Using VASP at the r2SCAN level, we obtained the mean nearest-neighbour distance and density of states near the Fermi level of 15 crystals that contain indium, as listed below.

```
crystal              mean nearest-neighbour distance (Å)  DOS within 0.2 eV of the Fermi level (states/eV per atom)
GaIn3AsN3 (Pm)                                      2.15                                                      0.103
In5As3N2 (R3m)                                      2.36                                                      0.123
In4TeSeO4 (Cmmm)                                    2.40                                                      0.199
InBSb2 (R3m)                                        2.44                                                      0.139
AlInSn4N2 (P-6m2)                                   2.59                                                      0.314
InCuAgSn (Pmn2_1)                                   2.70                                                      0.343
In2Rh (P4/mmm)                                      2.75                                                      0.463
In4AsP3 (R-3m)                                      2.75                                                      0.469
In2CuAu4Sn (Pmm2)                                   2.76                                                      0.329
In2Ag2Au (Aea2)                                     2.79                                                      0.362
LuInCu2 (Heusler)                                   2.82                                                      0.314
AgInTe2 (R-3m)                                      3.00                                                      0.467
InBi (rock salt)                                    3.13                                                      0.624
Y4InAgHg2 (R-3m)                                    3.15                                                      0.730
CaIn2 (cubic Laves)                                 3.23                                                      0.473
```

Crystals with a larger mean nearest-neighbour distance tend to have a higher density of states near the Fermi level as well. One departure from this trend involves LuInCu2 and In2Rh: although the mean nearest-neighbour distance of LuInCu2 is larger (2.82 Å versus 2.75 Å), its density of states near the Fermi level, 0.314 states/eV per atom, is lower than that of In2Rh, 0.463 states/eV per atom.

A further exception is In2Ag2Au compared with In4AsP3: its mean nearest-neighbour distance is larger (2.79 Å against 2.75 Å), yet its density of states near the Fermi level is lower (0.362 states/eV per atom against 0.469 states/eV per atom). CaIn2 shows the largest mean nearest-neighbour distance in the set, 3.23 Å, and GaIn3AsN3 the smallest, 2.15 Å. Some of these crystals exist only on paper, and calculations of this kind cannot tell whether all of them can be made.